**Crystals that contain silicon, with calculated minimum direct gaps**

The following 6 crystals that contain silicon were calculated with RS-DDH in VASP, and the table reports their minimum direct gaps. The geometries were taken from an earlier relaxation performed with r2SCAN. The mean atomic mass requires no calculation beyond the chemical formula of each crystal.

```
crystal	structure	mean atomic mass (u)	minimum direct gap (eV)
TaIrSi	half-Heusler	133.75	1.813
MgCu2SiSe2S2	Fmm2	50.19	2.447
AlSiP	P3m1	28.68	2.535
SiO2	P6_222	20.03	10.197
SiO2	I4_1/amd	20.03	10.900
SiO2	P3_221	20.03	10.445
```

A larger minimum direct gap usually goes with a lower mean atomic mass in this table. Splitting the table by whether the crystals contain oxygen gives mean minimum direct gaps of 10.514 eV for those 3 and 2.265 eV for the rest.